Tabulated ionisation energy and band gap of sheets that contain sulfur

The table below lists the ionisation energy and band gap of 6 sheets that contain sulfur, calculated with PW91 in GPAW 26.7.0. The crystal structures used in these calculations had previously been relaxed with PBE+D3(BJ).

| crystal | form | ionisation energy (eV) | band gap (eV) |
|---|---|---|---|
| ZrSnS4 | single layer | 6.5 | 0.2 |
| TiSeS | single layer | 6.2 | 0.5 |
| Hf2SnS6 | 2 layers | 6.6 | 0.9 |
| Hf3TiSe7S | single layer | 5.5 | 0.3 |
| ZrHf3Se7S | single layer | 5.5 | 0.4 |
| WMo2S6 | single layer | 5.9 | 1.8 |

Among these crystals, WMo2S6 has the largest band gap, at 1.8 eV, and ZrSnS4 the smallest, at 0.2 eV. Knowing the band gap of a crystal in this table gives no clear indication of its ionisation energy. The 3 crystals that contain selenium have a mean band gap of 0.4 eV, while the others average 1.0 eV.